**Table of density of states near the Fermi level, surface energy, work function and mean nearest-neighbour distance for films with (010) faces**

This entry collects density of states near the Fermi level, surface energy, work function and mean nearest-neighbour distance for 11 films with (010) faces. None of the values is measured: I calculated all of them in VASP with PBE.

| crystal | crystal structure | film | DOS within 0.2 eV of the Fermi level (states/eV per atom) | surface energy (J/m²) | work function (eV) | mean nearest-neighbour distance (Å) |
|---|---|---|---|---|---|---|
| TiW(010) | Cmmm | 11.4 Å | 1.454 | 2.4 | 4.579 | 2.7042 |
| Al2CoNi2(010) | Imm2 | 5.3 Å | 1.194 | 2.0 | 4.539 | 2.4345 |
| WMoSi4(010) | Cmmm | 3.9 Å | 1.126 | 2.3 | 4.490 | 2.5102 |
| Fe3Pd(010) | Cmmm | 6.3 Å | 0.926 | 1.8 | 4.797 | 2.5037 |
| TaW(010) | Imma | 9.1 Å | 0.787 | 2.8 | 4.691 | 2.7307 |
| Ta2VCN2(010) | Amm2 | 9.0 Å | 0.787 | 3.2 | 4.282 | 1.9723 |
| TiPdSi2(010) | P2_1/m | 3.5 Å | 0.741 | 1.3 | 4.551 | 2.4568 |
| WMoC(010) | P2_12_12 | 10.5 Å | 0.703 | 3.3 | 3.759 | 2.0955 |
| Al2CoCu(010) | Pmc2_1 | 10.2 Å | 0.599 | 1.6 | 4.379 | 2.4481 |
| TiAl2(010) | Cmmm | 18.2 Å | 0.469 | 1.6 | 4.253 | 2.7303 |
| HfIrSi2(010) | Pmn2_1 | 11.5 Å | 0.402 | 1.7 | 3.732 | 2.5144 |

I find the largest work function for Fe3Pd(010) and the smallest for HfIrSi2(010), at 4.797 eV and 3.732 eV respectively. I see a general tendency for the density of states near the Fermi level to be higher in crystals whose work function is larger. The tendency does not hold for TaW(010) and Al2CoNi2(010): with 4.691 eV the work function of TaW(010) is larger than the 4.539 eV of Al2CoNi2(010), while the density of states near the Fermi level of TaW(010), 0.787 states/eV per atom, is lower than that of Al2CoNi2(010), 1.194 states/eV per atom. A near match in work function (4.539 eV for Al2CoNi2(010), 4.551 eV for TiPdSi2(010)) does not bring a match in density of states near the Fermi level, which is 1.194 states/eV per atom and 0.741 states/eV per atom respectively.